## Calculated minimum direct gap and electron affinity for a set of films that contain nitrogen

Using PBEsol within CP2K, we calculated the minimum direct gap and electron affinity of 9 films that contain nitrogen. The results are collected in the table. Structural relaxation preceded the present calculations and was carried out with PBE.

```
crystal            crystal structure                     film  minimum direct gap (eV)  electron affinity (eV)
AlN(11-20)                  wurtzite                    6.3 Å                      2.7                   3.262
Sc2Al5N7(0001)                     –  15 Å, Sc at the surface                      2.6                   1.098
GaAlN2(100)                   Pca2_1                    8.2 Å                      2.1                   3.744
Al3GaPN3(11-20)                 P3m1                    4.9 Å                      1.6                   3.809
Si2GeN4(010)                  P2_1/m                    6.0 Å                      1.5                   4.836
InAlN2(110)                    I-42d                    6.7 Å                      1.2                   4.418
AlIn4Sb3N2(11-20)                R3m                    4.1 Å                      1.0                   3.941
ZnGeN2(11-20)                   P3m1                    4.8 Å                      0.4                   5.234
ScAlGaN3(11-20)                 P3m1                    4.6 Å                      0.4                   3.747
```

Among the crystals considered, ZnGeN2(11-20) has the largest electron affinity (5.234 eV), while Sc2Al5N7(0001) has the smallest (1.098 eV). A larger electron affinity is, for the most part, accompanied by a smaller minimum direct gap. This tendency is not without exceptions. Although Si2GeN4(010) has the larger electron affinity (4.836 eV against 3.747 eV for ScAlGaN3(11-20)), its minimum direct gap of 1.5 eV is larger than that of ScAlGaN3(11-20), 0.4 eV.